Elastic constant C11, Young's modulus, transverse speed of sound and longitudinal speed of sound of crystals that contain hafnium

Below are 10 crystals that contain hafnium. We calculated their elastic constant C11, Young's modulus, transverse speed of sound and longitudinal speed of sound with MACE-MPA-0, using MACE.

| crystal | C11 (GPa) | Young's modulus (GPa) | transverse speed of sound (km/s) | longitudinal speed of sound (km/s) |
|---|---|---|---|---|
| HfGeO4 (P-42_1m) | 240 | 254.2 | 3.567 | 6.388 |
| ZrHfMoN3 (I4mm) | 453 | 288.4 | 3.321 | 6.648 |
| CaHfO2 (R3m) | 150 | 50.1 | 1.710 | 3.921 |
| HfRhSi (P-62m) | 293 | 225.4 | 2.833 | 5.333 |
| HfMo2N3 (P-3m1) | 459 | 368.6 | 3.661 | 6.844 |
| Hf2VRh (P4/mmm) | 241 | 164.9 | 2.290 | 4.389 |
| HfZn2 (cubic Laves) | 191 | 150.2 | 2.388 | 4.217 |
| Hf2MoSi6 (I4/mmm) | 250 | 224.3 | 3.408 | 5.949 |
| ScHfTaO6 (P4_2nm) | 257 | 251.0 | 3.608 | 6.658 |
| HfZnCu2Se4 (I-42m) | 73 | 40.9 | 1.565 | 3.617 |

As a rule, a higher longitudinal speed of sound comes with a higher transverse speed of sound. There may be exceptions. The trend is not strict. For ZrHfMoN3 the longitudinal speed of sound is 6.648 km/s, for HfGeO4 it is 6.388 km/s. So ZrHfMoN3 has the higher longitudinal speed of sound. But the transverse speed of sound of ZrHfMoN3 (3.321 km/s) is lower than that of HfGeO4 (3.567 km/s).